The data set covers 19 crystals of space group I4mm. For each of them the density and mean nearest-neighbour distance were calculated in VASP 6.6.1 with PBEsol, and the results are listed in the table.

| crystal | density (g/cm³) | mean nearest-neighbour distance (Å) |
|---|---|---|
| Sr4BiSb | 5.1 | 3.36 |
| Cs2GeI5Br | 4.9 | 2.97 |
| K4Mg4SbP3 | 2.5 | 2.91 |
| AlAgSn | 7.1 | 2.86 |
| Na4Zn4Sb2AsP | 4.5 | 2.74 |
| TaWMo | 15.8 | 2.73 |
| Ta2WMo2 | 15.1 | 2.73 |
| SrPtGe3 | 8.2 | 2.65 |
| AlCoPtRu2 | 12.2 | 2.58 |
| LaLuMgS4 | 5.2 | 2.48 |
| EuCoGe3 | 8.1 | 2.43 |
| ZrMoSe5 | 3.4 | 2.40 |
| TiTa2SiC2 | 9.6 | 2.22 |
| Y2Sc4InN7 | 5.5 | 2.22 |
| Hf2Ti3CN4 | 9.1 | 2.11 |
| Ti2VW2N5 | 10.2 | 2.07 |
| SrMnInO4 | 6.2 | 2.02 |
| CaMnCdO4 | 5.7 | 1.97 |
| PrBC | 6.0 | 1.76 |

The densities do not follow the mean nearest-neighbour distances in any clear way across this set. The mean nearest-neighbour distance is largest for Sr4BiSb, with 3.36 Å, and smallest for PrBC, with 1.76 Å. With mean nearest-neighbour distances of 2.74 Å and 2.73 Å, Na4Zn4Sb2AsP and TaWMo are almost alike in this respect, yet their densities differ clearly, at 4.5 g/cm³ and 15.8 g/cm³.